### Gap between filled and empty levels and maximum atomic spin moment of point defects in crystals that contain platinum

The numbers below are calculated, not measured. They give gap between filled and empty levels and maximum atomic spin moment for 16 point defects in crystals that contain platinum, from r2SCAN runs in VASP.

| crystal | crystal structure | defect | gap between filled and empty levels (eV) | max. spin moment of an atom (μB) |
|---|---|---|---|---|
| K2PtF6 | P-3m1 | 16.7% O | 1.0 | 0.639 |
| Ti2GaPt2Sb | I-42d | V-doped, cell of 24 atoms | 0.3 | 1.584 |
| PtTe2 | – | 7.14% P, sheet | 0.2 | 0.199 |
| Cs2PtF6 | P-3m1 | 16.7% Sr | 0.1 | 0.224 |
| PtP2 | Pa-3 | P vacancy, cell of 23 atoms | 0.1 | 0.306 |
| ZrPtSe2S2 | – | 25% I, sheet | 0.1 | 0.266 |
| K2PtCl4 | P4/mmm | Pt vacancy, cell of 27 atoms | 0.0 | 0.384 |
| Ti2InPt2Sb | I-42d | Ti-on-Pt antisite, cell of 24 atoms | 0.0 | 1.218 |
| Nb2FePtSn2 | I-42d | Nb vacancy, cell of 23 atoms | 0.0 | 2.132 |
| YPtSb | half-Heusler | 25% V | 0.0 | 2.074 |
| LaPtBi | half-Heusler | B interstitial, cell of 25 atoms | 0.0 | 0.299 |
| PtS | P4_2/mmc | Ge-doped, cell of 32 atoms | 0.0 | 0.213 |
| Na2PtC2 | P-3m1 | Na vacancy, cell of 29 atoms | 0.0 | 0.114 |
| Ti2Pt2SiGe | P-4m2 | Cu-doped, cell of 24 atoms | 0.0 | 0.161 |
| Hf2NiPtGe2 | P-4m2 | Pt-on-Hf antisite, cell of 24 atoms | 0.0 | 0.000 |
| PtO2 | Pnnm | Pt vacancy, cell of 23 atoms | 0.0 | 0.338 |

There is no clear trend between gap between filled and empty levels and maximum atomic spin moment in these crystals. The maximum atomic spin moment ranges from 0.000 μB for the Pt-on-Hf antisite in Hf2NiPtGe2 to 2.132 μB for the Nb vacancy in Nb2FePtSn2.